**Calculated values of maximum shift of a host atom and density of states near the Fermi level for carbon interstitials**

Calculated maximum shift of a host atom and density of states near the Fermi level of 19 carbon interstitials are collected in the table. All values were obtained with PBEsol in VASP.

<table>
<tr><th>crystal</th><th>crystal structure</th><th>defect</th><th>max. shift of a host atom (Å)</th><th>DOS within 0.4 eV of the Fermi level (states/eV per atom)</th></tr>
<tr><td>HfNi5</td><td>F-43m</td><td>C interstitial, cell of 25 atoms</td><td>0.415</td><td>0.940</td></tr>
<tr><td>AlNi3</td><td>Cu3Au type</td><td>C interstitial, cell of 33 atoms</td><td>0.075</td><td>0.883</td></tr>
<tr><td>NaMg4Sc</td><td>F-43m</td><td>C interstitial, cell of 25 atoms</td><td>0.609</td><td>0.748</td></tr>
<tr><td>TiAl2</td><td>Cmmm</td><td>C interstitial, cell of 37 atoms</td><td>0.088</td><td>0.473</td></tr>
<tr><td>Li</td><td>bcc</td><td>C interstitial, cell of 55 atoms</td><td>0.796</td><td>0.467</td></tr>
<tr><td>YSi2</td><td>P6/mmm</td><td>C interstitial, cell of 25 atoms</td><td>0.129</td><td>0.463</td></tr>
<tr><td>TaAl10Cu</td><td>R-3</td><td>C interstitial, cell of 37 atoms</td><td>0.171</td><td>0.405</td></tr>
<tr><td>TaC</td><td>NiAs type</td><td>C interstitial, cell of 37 atoms</td><td>0.167</td><td>0.404</td></tr>
<tr><td>Ti2GeC</td><td>P6_3/mmc</td><td>C interstitial, cell of 33 atoms</td><td>0.128</td><td>0.390</td></tr>
<tr><td>MoN</td><td>P6_3/mmc</td><td>C interstitial, cell of 33 atoms</td><td>0.835</td><td>0.362</td></tr>
<tr><td>YCdPt</td><td>I4mm</td><td>C interstitial, cell of 28 atoms</td><td>0.338</td><td>0.343</td></tr>
<tr><td>LaC2</td><td>I4/mmm</td><td>C interstitial, cell of 25 atoms</td><td>0.515</td><td>0.338</td></tr>
<tr><td>NiSi</td><td>P2_13</td><td>C interstitial, cell of 33 atoms</td><td>0.539</td><td>0.335</td></tr>
<tr><td>HfNb3C4</td><td>R-3m</td><td>C interstitial, cell of 33 atoms</td><td>0.344</td><td>0.310</td></tr>
<tr><td>Al2Cu</td><td>P-3m1</td><td>C interstitial, cell of 28 atoms</td><td>0.110</td><td>0.290</td></tr>
<tr><td>ZrN</td><td>NiAs type</td><td>C interstitial, cell of 37 atoms</td><td>0.739</td><td>0.272</td></tr>
<tr><td>Ta2C</td><td>CdI2 type</td><td>C interstitial, −1.5% biaxial strain in the (0001) plane, cell of 28 atoms</td><td>0.149</td><td>0.272</td></tr>
<tr><td>CoNi3Si8</td><td>Pmmm</td><td>C interstitial, cell of 25 atoms</td><td>0.554</td><td>0.233</td></tr>
<tr><td>HfC</td><td>rock salt</td><td>C interstitial, cell of 33 atoms</td><td>0.325</td><td>0.158</td></tr>
</table>

Across these crystals, the maximum shift of a host atom does not follow the density of states near the Fermi level in any clear way.